## Results for ionisation energy, minimum direct gap and electron affinity of films with (010) faces

The table below lists the ionisation energy, minimum direct gap and electron affinity of 12 films with (010) faces. All values were calculated with HSE06 using the unnamed plane-wave code. The structures used here had previously been relaxed with r2SCAN.

```
crystal        crystal structure    film  ionisation energy (eV)  minimum direct gap (eV)  electron affinity (eV)
La3LuO6(010)                  Cm   3.8 Å                     5.0                      4.0                    1.15
NbVO5(010)                    Cm   5.5 Å                     7.6                      3.5                    4.34
CuPbAsO4(010)                P-1  11.4 Å                     6.4                      3.3                    3.07
Sc2InN3(010)                Immm   4.6 Å                     4.5                      2.8                    1.99
Ag2S3(010)                  Fdd2  12.3 Å                     5.9                      2.5                    3.55
In3BiS6(010)              P2_1/m   7.7 Å                     6.7                      2.3                    4.53
GaIn3P4(010)                  Cm  10.2 Å                     5.6                      2.0                    3.91
ZnHg2Te3(010)               Imm2   6.7 Å                     5.4                      1.7                    3.69
FeAsSe(010)               P2_1/c   8.7 Å                     4.6                      0.9                    4.36
RuPSe(010)                P2_1/c  11.8 Å                     5.0                      0.9                    4.57
Cu2GeS3(010)                Imm2  11.0 Å                     5.3                      0.8                    4.54
Cu2SnTe3(010)               Imm2   6.4 Å                     5.2                      0.7                    4.65
```

The largest minimum direct gap in the table is found for La3LuO6(010) (4.0 eV), and the smallest minimum direct gap for Cu2SnTe3(010) (0.7 eV). Crystals with a larger electron affinity tend to have a smaller minimum direct gap.

Comparison of NbVO5(010) with Ag2S3(010) shows a departure from this pattern. The electron affinity of NbVO5(010) is larger (4.34 eV compared with 3.55 eV), whereas its minimum direct gap is larger (3.5 eV compared with 2.5 eV). Although In3BiS6(010) and RuPSe(010) hardly differ in the electron affinity, at 4.53 eV and 4.57 eV, a clear difference is seen in the minimum direct gap, at 2.3 eV and 0.9 eV.